Crystals that contain magnesium: band gaps

In VASP 6.6.1, with optB88-vdW, the band gaps were calculated for 6 crystals that contain magnesium, and the table reports the results. Structures used here come from an earlier relaxation with PBE+D3(BJ). From the formula alone follows the mean atomic mass, which is therefore not a calculated quantity.

```
crystal  structure  mean atomic mass (u)  band gap (eV)
MgB2I8       P-3m1                  96.5            0.8
Mg4H2O5      P-3m1                  16.3            4.5
MgO      rock salt                  20.2            5.0
MgSnO2        P4mm                  43.8            1.5
MgB2Br8      P-3m1                  62.3            2.1
MgB2Cl8      P-3m1                  30.0            3.5
```

Among these crystals, MgO has the largest band gap, at 5.0 eV, while MgB2I8 has the smallest, at 0.8 eV. The mean atomic mass and the band gap tend to move in opposite directions: crystals with a higher mean atomic mass mostly show a smaller band gap.

An exception is MgO against Mg4H2O5: MgO has the higher mean atomic mass of the two (20.2 u against 16.3 u), yet its band gap of 5.0 eV is larger than that of Mg4H2O5 (4.5 eV). Along the series MgB2Cl8 3.5 eV, MgB2Br8 2.1 eV, MgB2I8 0.8 eV, where one element moves down its group, the band gap falls at each step.